### Computed elastic constant C44 and elastic constant C12 in a set of crystals that contain zirconium

Listed here are 19 crystals that contain zirconium together with their elastic constant C44 and elastic constant C12. The values were computed with MACE-MPA-0 in MACE.

```
crystal             C44 (GPa)  C12 (GPa)
ZrNbPb2O6 (I4mm)         16.1      96.49
ZrHf2TaN4 (P3m1)        133.3     171.95
Zr2AuSe4 (spinel)        17.7      66.42
ZrCo2Sn2 (I4/mmm)        37.0     128.53
Zr3Hf2Se10 (R-3m)        21.6      54.59
ZrCu2Ag (Heusler)        71.3     104.05
Rb4ZrSe4 (P-43m)          7.6       8.62
La4Zr2SiO12 (R-3)        66.5     123.96
ZrHf5N6 (P4/mmm)        104.7     226.59
Zr2HfTiN4 (P4mm)        105.3     209.66
ZrS (rock salt)          16.5      60.81
Zr3CN (R32)              88.4     118.39
ZrCrSiN3 (P3m1)         114.0     182.32
Zr2HfCN2 (I4mm)         146.0     168.97
Zr3Co3SiGe2 (P-6)       125.0     111.98
Zr2WC3 (I4/mmm)         181.7     215.16
Ca2ZrTiO6 (P4/mmm)       68.0     139.90
ZrTaZnPd (P4mm)          56.8     161.26
CaZrB4C4 (P4/m)          57.2     288.82
```

In general, the elastic constant C12 is higher where the elastic constant C44 is higher. Zr3Co3SiGe2 and CaZrB4C4 do not follow the tendency. The elastic constant C44 is 125.0 GPa for Zr3Co3SiGe2 and 57.2 GPa for CaZrB4C4, so higher for Zr3Co3SiGe2, while the elastic constant C12 of Zr3Co3SiGe2 (111.98 GPa) is lower than that of CaZrB4C4 (288.82 GPa).